Point defects in crystals that contain copper, substitution energy, change in volume per atom and distance to the site's neighbours from calculation

The table lists the substitution energy, change in volume per atom and distance to the site's neighbours of 11 point defects in crystals that contain copper, calculated with PET-OMat-S in UPET 0.3.1.

```
crystal     crystal structure                      defect  substitution energy (eV)  change in volume (%)  mean distance to neighbours (Å)
Al2Cu                  I4/mcm  Ag-doped, cell of 24 atoms                     0.745                 2.573                            2.658
LaGa3Cu                  I4mm  Co-doped, cell of 25 atoms                     0.145                -0.344                            2.379
Mg2ZnCu3                 R-3m  Cd-doped, cell of 24 atoms                     0.636                 2.362                            2.601
Th8Cd3Cu                 P422  Ga-doped, cell of 24 atoms                    -0.901                -0.870                            2.821
MgCuP                    Pnma  Pb-doped, cell of 24 atoms                     3.189                 9.369                            2.786
AlInCu2O4               P-3m1  Pb-doped, cell of 32 atoms                     5.321                 7.448                            2.342
GaInCu2Se4                I-4  Hg-doped, cell of 32 atoms                     1.120                 1.312                            2.671
Cu3Ag3Au2                P4mm  Pt-doped, cell of 32 atoms                    -0.219                -0.560                            2.748
CuInS2                  P-4m2  Zn-doped, cell of 32 atoms                    -0.297                 1.163                            2.384
Al6Cu2Ru                P-3m1  Ni-doped, cell of 36 atoms                    -0.762                -0.427                            2.457
Al4CuRu                  I422  Si-doped, cell of 24 atoms                     0.304                -0.450                            2.964
```

The highest substitution energy is found for Pb-doped AlInCu2O4, the lowest substitution energy for Ga-doped Th8Cd3Cu. A higher substitution energy is mostly accompanied by a larger change in volume per atom. For Si-doped Al4CuRu and Zn-doped CuInS2 the trend does not hold: Si-doped Al4CuRu has the higher substitution energy (0.304 eV, -0.297 eV for Zn-doped CuInS2), and its change in volume per atom of -0.450 % is smaller than the 1.163 % of Zn-doped CuInS2. The 3 crystals that contain indium have a mean substitution energy of 2.048 eV, against 0.392 eV for the remainder.

All defects are neutral, and their energies refer to exchange of atoms with the pure elements.